For this sheet I ran PET-OMat-S calculations in UPET on 12 crystals with the antifluorite structure. The table gives the resulting maximum zone-centre phonon frequency without LO shift, minimum optical phonon frequency and lattice parameter a.

| crystal | max. phonon at Γ, no LO shift (cm⁻¹) | min. optical phonon at Γ (cm⁻¹) | a (Å) |
|---|---|---|---|
| Ag2Pb | 111.01 | 74.1 | 6.7415 |
| Hg2Pt | 107.88 | 79.9 | 6.5257 |
| In2Bi | 92.85 | 81.5 | 7.5007 |
| Cu2Te | 108.80 | 91.3 | 6.1490 |
| Pd2Si | 307.00 | 184.6 | 5.7262 |
| Mg2Pt | 267.84 | 187.9 | 6.2831 |
| Fe2Ni | 259.02 | 194.4 | 5.4524 |
| V2Co | 218.60 | 205.8 | 5.5416 |
| Ca2C | 277.06 | 227.5 | 6.2656 |
| Ni2Si | 393.25 | 243.3 | 5.3068 |
| Al2Ru | 308.94 | 252.7 | 5.8615 |
| Mg2C | 363.48 | 362.4 | 5.4627 |

Crystals with a higher minimum optical phonon frequency mostly have a higher maximum zone-centre phonon frequency without LO shift as well. Not every pair follows this. For V2Co the minimum optical phonon frequency is 205.8 cm⁻¹ and for Pd2Si it is 184.6 cm⁻¹, so V2Co has the higher minimum optical phonon frequency, yet the maximum zone-centre phonon frequency without LO shift of V2Co, 218.60 cm⁻¹, is lower than that of Pd2Si, 307.00 cm⁻¹. Likewise, In2Bi has a higher minimum optical phonon frequency than Ag2Pb (81.5 cm⁻¹ against 74.1 cm⁻¹), but I find its maximum zone-centre phonon frequency without LO shift to be lower: 92.85 cm⁻¹ against 111.01 cm⁻¹. The minimum optical phonon frequency is highest for Mg2C, with 362.4 cm⁻¹, and lowest for Ag2Pb, with 74.1 cm⁻¹.